# Films with (100) faces that contain oxygen: electron affinity and minimum direct gap

For 6 films with (100) faces that contain oxygen, we calculated the electron affinity and minimum direct gap with PBE in GPAW, and the results are listed in the table. Before these calculations, the structures had been relaxed with PBEsol, which is not the method used for the values here.

```
crystal         crystal structure                     film  electron affinity (eV)  minimum direct gap (eV)
TiGeO4(100)                Pmn2_1                    7.3 Å                    4.38                     1.68
SnSiO4(100)               P-42_1m                    4.5 Å                    5.11                     2.66
ZrHfO4(100)                  Pmmn                    7.1 Å                    2.25                     3.60
ScAlGa2O6(100)                  –  12 Å, Sc at the surface                    2.96                     3.58
Hf2SeO3(100)                    –  10 Å, Se at the surface                    4.80                     0.77
ZrTiO4(100)                Pmn2_1                    3.9 Å                    3.41                     4.08
```

In most cases, going to a crystal with a larger minimum direct gap brings a smaller electron affinity. A counterexample is SnSiO4(100), which has a larger minimum direct gap than TiGeO4(100) (2.66 eV against 1.68 eV) and still an electron affinity that is larger (5.11 eV against 4.38 eV). The largest electron affinity in the table belongs to SnSiO4(100), at 5.11 eV, and the smallest to ZrHfO4(100), at 2.25 eV.